**Electron affinity and band gap across films with (100) faces**

The table below lists the electron affinity and band gap of 14 films with (100) faces, all calculated with vdW-DF-C09 in SIESTA 5.4.2. Before these calculations, all structures were relaxed with PBE.

```
crystal         crystal structure              film  electron affinity (eV)  band gap (eV)
Sc3Al2N5(100)                C2/m            13.9 Å                     3.6            0.9
ZrHfO4(100)                 I-4m2             4.0 Å                     2.9            4.4
AlGa2As3(100)                Imm2            10.2 Å                     4.2            0.9
TiWO5(100)                 Pmn2_1             9.5 Å                     5.3            1.1
Al3AsP2(100)                I-4m2             5.9 Å                     5.1            0.3
CdSn2O3(100)                 C2/m             4.6 Å                     3.4            1.0
Sr2ZrTiO6(100)               I4/m             5.7 Å                     1.7            3.5
Si2GeC(100)                Pmn2_1            12.4 Å                     4.7            0.2
AlFeF5(100)                  Immm             3.6 Å                     5.0            0.3
ScInO3(100)                  C2/m             5.8 Å                     4.2            1.8
BaFe2P2O8(100)                P-1             4.0 Å                     4.1            0.7
Ge3Sn2(100)                  C2/m  12.5 Å, H-capped                     4.3            0.2
Cs2S3(100)                 Cmc2_1             3.9 Å                     2.1            1.6
BaSrHf2O6(100)              I-42m             8.8 Å                     2.1            3.5
```

Taken as a group, the 7 crystals that contain oxygen have a mean band gap of 2.3 eV, the others one of 0.6 eV. There is a general tendency for the band gap to be smaller in crystals whose electron affinity is larger, with some exceptions. TiWO5(100) and BaFe2P2O8(100) break the pattern: TiWO5(100) has the larger electron affinity of the two (5.3 eV versus 4.1 eV), and still its band gap (1.1 eV) is larger than that of BaFe2P2O8(100) (0.7 eV).